Below are 6 crystals of two elements with their elastic constant C44, Fermi velocity and elastic constant C12, all computed with vdW-DF-cx using VASP 6.6.1.

```
crystal  structure  C44 (GPa)  mean Fermi velocity (×10⁵ m/s)  C12 (GPa)
FePd     CsCl type         80                           2.770      204.1
FeMo     CsCl type        104                           3.624      228.0
VC       rock salt        194                           4.671      137.2
MoSb     CsCl type         92                           4.888      110.5
ZrRu     CsCl type         69                           6.268      120.5
NbC      rock salt        164                           7.944      125.9
```

The elastic constant C12 ranges from 110.5 GPa for MoSb to 228.0 GPa for FeMo. Sorting by Fermi velocity roughly reverses the order by elastic constant C12, with lower elastic constants C12 mostly among crystals of higher Fermi velocity. The tendency fails for NbC compared with MoSb. Its Fermi velocity is higher (7.944 ×10⁵ m/s against 4.888 ×10⁵ m/s), but its elastic constant C12 is higher (125.9 GPa against 110.5 GPa).